**Table of formation energy and minimum direct gap for crystals of space group Pmc2_1**

The table lists the formation energy and minimum direct gap of 9 crystals of space group Pmc2_1. All values were calculated with r2SCAN in the unnamed code.

| crystal | formation energy (eV/atom) | minimum direct gap (eV) |
|---|---|---|
| MgZnSe2 | -1.144 | 2.5 |
| K2SrCdSb2 | -0.787 | 0.7 |
| ZnBeS2 | -1.094 | 3.9 |
| CdPbTe2 | -0.427 | 1.8 |
| GaAlP2 | -0.627 | 1.9 |
| MgZnTe2 | -0.794 | 2.2 |
| TaNbO5 | -2.884 | 3.2 |
| LiInSnO4 | -1.938 | 2.7 |
| MgZnS2 | -1.321 | 3.3 |

Crystals with a higher formation energy mostly have a smaller minimum direct gap. The tendency has exceptions. ZnBeS2 and LiInSnO4 do not fit the tendency. The formation energy is -1.094 eV/atom for ZnBeS2 and -1.938 eV/atom for LiInSnO4. The minimum direct gap is 3.9 eV for ZnBeS2 and 2.7 eV for LiInSnO4, so the minimum direct gap of ZnBeS2 is larger.